On the change in volume per atom and distance to the site's neighbours of point defects in crystals that contain tin

What follows is a table of 18 point defects in crystals that contain tin together with their change in volume per atom and distance to the site's neighbours. The values are not measured but calculated, using PET-MAD-S 1.6 as implemented in UPET.

| crystal | crystal structure | defect | change in volume (%) | mean distance to neighbours (Å) |
|---|---|---|---|---|
| Ba3SnO | Pm-3m | Ge-doped, cell of 35 atoms | -0.78 | 3.8175 |
| LaNiAuSn2 | Cmme | Bi-doped, cell of 30 atoms | 0.84 | 2.8342 |
| KInSn | half-Heusler | Hg-doped, cell of 24 atoms | -0.16 | 3.1940 |
| Sn4Pb2Te3Se3 | P2/m | Ga-doped, cell of 24 atoms | -1.87 | 3.1440 |
| SnAs | rock salt | P-doped, cell of 32 atoms | -0.64 | 2.8275 |
| Hf2Sn2TeS7 | Cm | Sb-doped, cell of 24 atoms | 0.95 | 2.6101 |
| Hf2SnC | P6_3/mmc | Sb-doped, cell of 32 atoms | -0.21 | 3.1928 |
| Si3Ge4Sn3 | Cm | Al-doped, cell of 30 atoms | 0.55 | 2.5737 |
| Ni3Sn | P6_3/mmc | Cd-doped, cell of 24 atoms | 0.00 | 2.6447 |
| Si2Ge7Sn | R3m | P-doped, cell of 30 atoms | -0.21 | 2.4368 |
| Si8Ge3Sn | P3m1 | Sb-doped, cell of 36 atoms | 1.77 | 2.6218 |
| Sn2Pb4Te5Se | P3m1 | Ag-doped, cell of 36 atoms | -1.52 | 3.1465 |
| Cu3Au3Sn2 | Amm2 | 8.33% Ag | -0.24 | 2.9123 |
| SiSn | Imm2 | 6.67% Ge, −1.2% biaxial strain in the (001) plane | 0.25 | 2.6273 |
| Rb2SnBr6 | Fm-3m | Ba-doped, cell of 36 atoms | -0.63 | 3.6650 |
| SnPbTe2 | P4/mmm | Bi-doped, cell of 32 atoms | -0.37 | 3.1964 |
| TiSnPb2O6 | P4mm | In-doped, cell of 40 atoms | 1.14 | 2.1501 |
| Zr6AlSn | Pm-3 | Ge-doped, cell of 32 atoms | -0.35 | 3.1061 |

The changes in volume per atom range from -1.87 % for Ga-doped Sn4Pb2Te3Se3 up to 1.77 % for Sb-doped Si8Ge3Sn. Comparing the distance to the site's neighbours with the change in volume per atom, one finds that a larger distance to the site's neighbours goes with a smaller change in volume per atom in most of the table.

Compare Hg-doped KInSn and P-doped SnAs. Although the distance to the site's neighbours of Hg-doped KInSn is larger (3.1940 Å against 2.8275 Å), its change in volume per atom (-0.16 %) is larger than the -0.64 % of P-doped SnAs. Another departure occurs between Bi-doped LaNiAuSn2 and P-doped Si2Ge7Sn. Here Bi-doped LaNiAuSn2 combines the larger distance to the site's neighbours, 2.8342 Å as against 2.4368 Å, with a change in volume per atom of 0.84 % that is larger than that of P-doped Si2Ge7Sn (-0.21 %). Ga-doped Sn4Pb2Te3Se3, with a distance to the site's neighbours of 3.1440 Å, and Bi-doped SnPbTe2, with 3.1964 Å, are hardly to be told apart by this measure, but their changes in volume per atom, -1.87 % and -0.37 %, are clearly different.